The table below lists the maximum zone-centre phonon frequency without LO shift and mean nearest-neighbour distance of 8 crystals of space group P4/nmm, calculated with WC in SIESTA.

| crystal | max. phonon at Γ, no LO shift (cm⁻¹) | mean nearest-neighbour distance (Å) |
|---|---|---|
| BaCuSF | 311 | 2.497 |
| NaCuSe | 199 | 2.674 |
| MoSO | 714 | 2.249 |
| SnSO | 586 | 2.413 |
| BaCuSeF | 287 | 2.561 |
| KCdSb | 150 | 3.153 |
| NaAgSe | 169 | 2.841 |
| NaAuSe | 183 | 2.875 |

No crystal here exceeds MoSO in maximum zone-centre phonon frequency without LO shift, and none falls below KCdSb, whose value of 150 cm⁻¹ compares with 714 cm⁻¹ for MoSO. On the whole, the mean nearest-neighbour distance runs against the maximum zone-centre phonon frequency without LO shift. Where the maximum zone-centre phonon frequency without LO shift is higher, the mean nearest-neighbour distance is usually smaller. Among the crystals that break the pattern are NaAuSe and NaAgSe, where a higher maximum zone-centre phonon frequency without LO shift for NaAuSe (183 cm⁻¹ against 169 cm⁻¹) goes with a larger mean nearest-neighbour distance (2.875 Å against 2.841 Å). A mean maximum zone-centre phonon frequency without LO shift of 537 cm⁻¹ is found for the 3 crystals that contain sulfur, compared with 198 cm⁻¹ for all other entries.